**Calculated longitudinal speed of sound, mean nearest-neighbour distance, basal-plane product of resistivity and mean free path and Drude plasma energy of crystals of space group P4/mmm**

For 16 crystals of space group P4/mmm, the longitudinal speed of sound, mean nearest-neighbour distance, basal-plane product of resistivity and mean free path and Drude plasma energy were calculated with PBEsol using the unnamed plane-wave code, and the results are collected below.

```
crystal	longitudinal speed of sound (km/s)	mean nearest-neighbour distance (Å)	basal-plane product of resistivity and mean free path (×10⁻¹⁶ Ω m²)	Drude plasma energy (eV)
NbMoSi4	8.29	2.6261	17.03	3.64
HfTiN2	7.22	2.1831	6.28	7.97
HfTiPC	6.53	2.3400	13.10	5.18
AlRu3Mo2	6.41	2.6219	5.12	6.61
TaCo2Ru	5.97	2.6038	7.07	5.27
Al3Ag	5.59	2.8196	6.59	9.36
TaMo2	5.58	2.7372	7.51	7.37
Nb2CuRu	5.42	2.7075	7.91	5.00
InNi2Cu	5.21	2.5961	19.80	4.43
Ta2RuW	4.97	2.7484	15.52	4.26
Ta2AlCu	4.75	2.7458	8.14	4.89
Ta2IrW	4.60	2.7596	9.85	5.13
MgPt2W	4.57	2.7553	9.04	5.97
Y3Zn2Cu	4.39	3.0048	12.55	3.43
InCu2Au	3.92	2.7207	8.32	8.44
La2CuPd	3.26	3.1143	9.17	5.00
```

La2CuPd has the largest mean nearest-neighbour distance (3.1143 Å) and HfTiN2 the smallest mean nearest-neighbour distance (2.1831 Å). A larger mean nearest-neighbour distance mostly goes with a lower longitudinal speed of sound, though not in every case. The trend does not hold for Al3Ag and InCu2Au, among others: Al3Ag has the larger mean nearest-neighbour distance of the two (2.8196 Å against 2.7207 Å) but a higher longitudinal speed of sound (5.59 km/s against 3.92 km/s).